Using PBE in GPAW, we obtained the distance to the site's neighbours and substitution energy of 15 point defects in crystals that contain potassium. The table shows them.

```
crystal    crystal structure                                                               defect  mean distance to neighbours (Å)  substitution energy (eV)
CsKGaAgF6              F-43m                                           Ba-doped, cell of 40 atoms                            2.923                     -1.52
CsK3Br4                Im-3m                                           Cl-doped, cell of 32 atoms                            3.532                     -0.24
KZnP                P6_3/mmc   Sr-doped, −1% biaxial strain in the (0001) plane, cell of 24 atoms                            3.390                     -0.09
K                        bcc                                           Rb-doped, cell of 32 atoms                            4.608                      0.01
K2NaInP2                C2/c                                           Mg-doped, cell of 24 atoms                            2.664                      0.10
RbKH2                   R-3m                                           Ba-doped, cell of 28 atoms                            2.764                      0.34
K2MgZnF6               Fm-3m                                           Cs-doped, cell of 30 atoms                            2.967                      0.60
KNaLi2Se2               P4mm                                           Br-doped, cell of 24 atoms                            2.742                      0.91
KLiTe                 P4/nmm     I-doped, −1% biaxial strain in the (001) plane, cell of 24 atoms                            3.032                      1.28
KAgGeF6                F-43m                                           In-doped, cell of 36 atoms                            2.096                      1.43
KMgAs                   Pmmn    Ag-doped, −3% biaxial strain in the (100) plane, cell of 24 atoms                            2.782                      1.71
CsKF2                 P4/mmm                                           Tl-doped, cell of 32 atoms                            2.809                      1.73
K2PtCl4               P4/mmm                                           Se-doped, cell of 28 atoms                            2.356                      2.01
K2S             antifluorite                                           As-doped, cell of 24 atoms                            3.357                      2.97
KBr                     R-3m  Te-doped, −2.4% biaxial strain in the (111) plane, cell of 32 atoms                            3.450                      3.31
```

The substitution energy ranges from -1.52 eV for Ba-doped CsKGaAgF6 to 3.31 eV for Te-doped KBr. Distance to the site's neighbours and substitution energy vary without a clear pattern across the table. The 3 crystals that contain caesium have a mean substitution energy of -0.01 eV. The others have a mean of 1.22 eV.